## Computed band gaps for crystals of three elements

This memo covers 6 crystals of three elements. Their band gaps come from PBE calculations run in GPAW and are given in the table that follows. Structural relaxation was done separately, with PBEsol, ahead of the calculations reported here. Do not count the mean atomic mass among the computed results. It is fixed by the formula.

| crystal | structure | band gap (eV) | mean atomic mass (u) |
|---|---|---|---|
| W4MoN5 | P-6m2 | 0.00 | 90.13 |
| TaWSi | P3m1 | 0.00 | 130.96 |
| TlBiI4 | Cmmm | 0.81 | 153.49 |
| MgGeN2 | P3m1 | 0.26 | 31.24 |
| Hf3Ge3N8 | R3 | 2.31 | 61.82 |
| Si3Ge3C2 | P3m1 | 0.00 | 40.77 |

The mean atomic mass and the band gap of these crystals do not follow each other in any clear way.